### Crystals of space group P4/mmm: mean nearest-neighbour distance, longitudinal speed of sound and Young's modulus

Below are mean nearest-neighbour distance, longitudinal speed of sound and Young's modulus of 7 crystals of space group P4/mmm. We calculated them with GPAW 26.7.0 at the LDA level.

```
crystal    mean nearest-neighbour distance (Å)  longitudinal speed of sound (km/s)  Young's modulus (GPa)
RbMg4As2P                                2.730                                4.30                  48.45
LaPd2Pb                                  3.007                                3.42                  57.06
LaPdPb2                                  3.233                                3.23                  74.59
Pb2SeS                                   2.969                                3.58                  84.38
CaMgSe2                                  2.812                                5.26                  98.38
Al2CuIr                                  2.560                                5.52                 222.57
NbCo2Rh                                  2.576                                6.80                 395.75
```

The longitudinal speed of sound and the mean nearest-neighbour distance tend to move in opposite directions. CaMgSe2 breaks the pattern when set beside RbMg4As2P. Its longitudinal speed of sound is higher (5.26 km/s against 4.30 km/s). Its mean nearest-neighbour distance, however, is larger (2.812 Å against 2.730 Å).